For 9 crystals of two elements, the bulk moduli were calculated with PBE0 using the unnamed plane-wave code. The results are tabulated below. The mean atomic mass column followed directly from each formula and was not calculated.

```
crystal           mean atomic mass (u)  bulk modulus (GPa)
PdIn (CsCl type)                 110.6                 128
TaC (rock salt)                   96.5                 354
NiSi2 (fluorite)                  38.3                 156
CuZn (CsCl type)                  64.5                 110
FeAl (CsCl type)                  41.4                 200
RuAl (CsCl type)                  64.0                 227
ZrN (rock salt)                   52.6                 274
NiAl (CsCl type)                  42.8                 174
CoAl (CsCl type)                  43.0                 205
```

The highest bulk modulus in the table belonged to TaC (354 GPa), the lowest to CuZn (110 GPa). The bulk modulus and the mean atomic mass showed no evident connection across these crystals. Averaged over the 6 crystals that belong to the CsCl type, the bulk modulus was 174 GPa, against 261 GPa for the rest.